The table below gives the elastic constant C33, static permittivity and shear modulus of 11 crystals that contain chlorine. All values come from PBEsol calculations carried out in Quantum ESPRESSO.

```
crystal,C33 (GPa),static relative permittivity,shear modulus (GPa)
Cs3BrCl2 (P-6m2),27.61,6,5.61
Ca2NCl (R-3m),112.87,13,42.07
Rb3BrCl2 (P-3m1),21.78,5,7.85
BaSrCl4 (P4/mmm),65.01,8,13.62
Ca2AsCl (P3m1),66.79,10,10.61
ZrBN2Cl (I-4m2),289.03,19,34.09
LaCl3 (P6_3/m),73.02,9,18.77
Rb4HCl3 (P4/mmm),36.89,9,8.46
CsKHCl (P4mm),21.03,6,6.26
KHCl2 (I4/mcm),21.86,7,8.71
KClO3 (R3m),14.79,6,10.68
```

Among these crystals, ZrBN2Cl has the highest static permittivity, 19, and Rb3BrCl2 the lowest, 5. A higher static permittivity tends to go with a higher elastic constant C33 in this table. KClO3 and Rb3BrCl2 depart from the trend. With a static permittivity of 6, KClO3 exceeds Rb3BrCl2 (5), yet the elastic constant C33 of KClO3, 14.79 GPa, is lower than that of Rb3BrCl2, 21.78 GPa. A mean static permittivity of 6 characterizes the 3 crystals that contain potassium, compared with 10 for the others.